## Calculated lattice parameter a, Young's modulus, bulk modulus and formation energy for crystals of space group R3 that contain iodine

Listed here are 6 crystals of space group R3 that contain iodine together with their lattice parameter a, Young's modulus, bulk modulus and formation energy. The values were computed with PBE+D3(BJ) in VASP 6.6.1.

| crystal | a (Å) | Young's modulus (GPa) | bulk modulus (GPa) | formation energy (eV/atom) |
|---|---|---|---|---|
| LaYI6 | 7.6418 | 14.14 | 10 | -1.7866 |
| LaAsI6 | 7.5048 | 15.01 | 12 | -1.1554 |
| SnPbI6 | 7.5650 | 14.20 | 12 | -0.7516 |
| BiSbI6 | 7.4578 | 17.50 | 12 | -0.7276 |
| AsPI6 | 7.0103 | 24.42 | 13 | -0.4462 |
| SbAsI6 | 7.2515 | 20.62 | 13 | -0.5935 |

The Young's modulus ranges from 14.14 GPa for LaYI6 to 24.42 GPa for AsPI6. The order of the crystals by lattice parameter a is the exact reverse of their order by Young's modulus.